# Density of states near the Fermi level, net spin moment per atom and work function in a set of films with (11-20) faces

For 6 films with (11-20) faces, the density of states near the Fermi level, net spin moment per atom and work function were calculated with LDA using CP2K, and the results are collected in the table below. The geometries used here are not relaxed with the same method as the properties. They come from an earlier relaxation with PBEsol.

| crystal | crystal structure | film | DOS within 0.2 eV of the Fermi level (states/eV per atom) | net moment per atom (μB) | work function (eV) |
|---|---|---|---|---|---|
| CrB2(11-20) | P6/mmm | 5.9 Å | 0.42 | 0.12 | 5.82 |
| Cr2SbTe(11-20) | P-6m2 | 4.0 Å | 0.60 | 1.65 | 4.65 |
| CrSb(11-20) | NiAs type | 7.9 Å | 0.58 | 1.47 | 4.63 |
| MnCdSeS(11-20) | R3m | 7.6 Å | 0.17 | 1.24 | 4.56 |
| ZnCrTe2(11-20) | R-3m | 5.9 Å | 0.50 | 0.96 | 4.48 |
| KTiSe2(11-20) | R3m | 7.5 Å | 0.45 | 0.22 | 2.52 |

The highest density of states near the Fermi level in the table belongs to Cr2SbTe(11-20) (0.60 states/eV per atom). The lowest density of states near the Fermi level belongs to MnCdSeS(11-20) (0.17 states/eV per atom). As a rule, though not without exceptions, the crystals with a higher density of states near the Fermi level are also those with a larger net spin moment per atom. KTiSe2(11-20) and MnCdSeS(11-20) illustrate an exception: the density of states near the Fermi level of KTiSe2(11-20) (0.45 states/eV per atom) is higher than that of MnCdSeS(11-20) (0.17 states/eV per atom), but the net spin moment per atom of KTiSe2(11-20) (0.22 μB) is smaller than that of MnCdSeS(11-20) (1.24 μB).